We calculated the electron affinity, minimum direct gap and ionisation energy of 10 films with (110) faces with PBE, using GPAW. The values are collected below. Structures come from an earlier relaxation with r2SCAN.

```
crystal      crystal structure             film  electron affinity (eV)  minimum direct gap (eV)  ionisation energy (eV)
K2SiF6(110)              Fm-3m            5.7 Å                     1.4                      6.8                   8.198
Si3Sn(110)                C2/m  7.7 Å, H-capped                     3.1                      2.4                   4.893
AlN(110)           zinc blende            4.7 Å                     3.5                      2.1                   5.105
ScN(110)           zinc blende           10.3 Å                     2.1                      1.8                   3.588
AlSb(110)          zinc blende           13.1 Å                     3.9                      1.3                   4.673
PbSe(110)            rock salt            8.8 Å                     3.3                      1.2                   4.410
ZnSiP2(110)              I-42d            9.5 Å                     4.6                      1.1                   5.578
Ag4WO4(110)             I4/mmm            9.9 Å                     3.8                      1.0                   4.779
InAs(110)          zinc blende            8.6 Å                     3.9                      0.9                   4.801
GaP(110)           zinc blende            5.8 Å                     4.9                      0.8                   5.399
```

At the two ends of the minimum direct gap range are K2SiF6(110), with 6.8 eV, and GaP(110), with 0.8 eV. The electron affinity mostly runs against the minimum direct gap. A crystal whose minimum direct gap is larger usually has a smaller electron affinity. Compare AlSb(110) and Ag4WO4(110): the minimum direct gap of AlSb(110) is larger (1.3 eV against 1.0 eV), while its electron affinity of 3.9 eV is larger than the 3.8 eV of Ag4WO4(110). The 3 crystals that contain silicon have a mean minimum direct gap of 3.4 eV, the others one of 1.3 eV.